We calculated the density, mean nearest-neighbour distance and minimum direct gap for 8 crystals that contain iron with r2SCAN+rVV10 in VASP 6.6.1, and the results are listed below.

| crystal | structure | density (g/cm³) | mean nearest-neighbour distance (Å) | minimum direct gap (eV) |
|---|---|---|---|---|
| FePS3 | C2/m | 3.1 | 2.113 | 0.995 |
| FeO4 | C2/c | 3.2 | 1.593 | 0.822 |
| FeS2 | Pnnm | 5.0 | 2.209 | 1.657 |
| FeSi | P2_13 | 6.6 | 2.254 | 0.331 |
| FeSe2 | Pnnm | 7.3 | 2.353 | 1.316 |
| FeTe2 | Pnnm | 8.2 | 2.543 | 0.854 |
| NbFeSb | half-Heusler | 8.7 | 2.560 | 1.419 |
| TaFeSb | half-Heusler | 11.6 | 2.557 | 1.731 |

The mean nearest-neighbour distance runs from 1.593 Å for FeO4 up to 2.560 Å for NbFeSb. There is a tendency here: a larger mean nearest-neighbour distance usually goes along with a higher density. FePS3 and FeO4 go against this. With 2.113 Å, FePS3 has the larger mean nearest-neighbour distance (for FeO4 it is 1.593 Å), but the density of FePS3, 3.1 g/cm³, is lower than that of FeO4, 3.2 g/cm³. In the series FeS2 2.209 Å, FeSe2 2.353 Å, FeTe2 2.543 Å, one element moves down its group step by step, and the mean nearest-neighbour distance increases with each step.